Nitrogen vacancies: outward shift of the neighbours and maximum shift of a host atom

Here are 13 nitrogen vacancies, and for each one we've got the outward shift of the neighbours and maximum shift of a host atom, computed with PET-MAD-S 1.6 using UPET 0.3.1.

```
crystal     crystal structure                                               defect  mean outward shift of neighbours (Å)  max. shift of a host atom (Å)
WMoN2                    Pmm2   N vacancy (next to 2 Mo and 4 W), cell of 31 atoms                                  0.04                          0.052
Ti2NbMoN4                P3m1           N vacancy (next to 6 Ti), cell of 31 atoms                                  0.04                          0.060
Zr3CN2                  P-3m1                          N vacancy, cell of 23 atoms                                  0.04                          0.046
Sc3Al2N5                 C2/m  N vacancy (next to 3 Al and 3 Sc), cell of 29 atoms                                  0.02                          0.056
HfNbCN                 P4/mmm                          N vacancy, cell of 31 atoms                                  0.00                          0.011
Nb4WCN4                  P3m1            N vacancy (site 3 of 4), cell of 39 atoms                                  0.00                          0.056
Nb2W2CN3                   Pm            N vacancy (site 1 of 3), cell of 23 atoms                                  0.00                          0.076
ZrTa2Nb3N6                 Cm  N vacancy (next to 5 Nb and 1 Zr), cell of 35 atoms                                 −0.02                          0.045
Ga2AsN                  P-4m2                          N vacancy, cell of 31 atoms                                 −0.03                          0.436
Ta2W2MoN5                P3m1            N vacancy (site 4 of 5), cell of 39 atoms                                 −0.04                          0.096
MoN                  P6_3/mmc                          N vacancy, cell of 31 atoms                                 −0.05                          0.091
Ga2In2AsN3                R3m           N vacancy (next to 1 Ga), cell of 31 atoms                                 −0.23                          0.225
AlInSbN                   R3m                          N vacancy, cell of 27 atoms                                 −0.66                          0.661
```

Maximum shift of a host atom and outward shift of the neighbours mostly pull in opposite directions in this table. One exception is the N vacancy in Ti2NbMoN4 against the N vacancy in ZrTa2Nb3N6: the N vacancy in Ti2NbMoN4 has the larger maximum shift of a host atom (0.060 Å versus 0.045 Å), but its outward shift of the neighbours is larger, 0.04 Å versus −0.02 Å.